Here we look at 6 crystals that contain palladium. For each one, the table gives the density, volume per atom and formation energy as calculated with PBEsol using GPAW 26.7.0.

```
crystal              density (g/cm³)  volume per atom (Å³)  formation energy (eV/atom)
PdBi2 (Pnnm)                   11.14                26.053                     −0.2219
Li8Cd4Pd3Sn (Pm-3m)             6.33                15.470                     −0.3336
PdCl2 (Pnnm)                    3.92                25.012                     −0.4909
PdPtGe2 (Pmc2_1)               11.58                16.014                     −0.5193
HfPd4Ge (P-6m2)                11.96                15.658                     −0.5393
PdF2 (P4_2/mnm)                 5.91                13.517                     −0.9980
```

As a general pattern, the volume per atom tends to be larger where the formation energy is higher. Some crystals may not follow it. Not every pair follows it. Compare Li8Cd4Pd3Sn and PdPtGe2: the formation energy of Li8Cd4Pd3Sn is −0.3336 eV/atom, that of PdPtGe2 is −0.5193 eV/atom, but for the volume per atom we find 15.470 Å³ for Li8Cd4Pd3Sn and 16.014 Å³ for PdPtGe2, so the volume per atom of Li8Cd4Pd3Sn is smaller.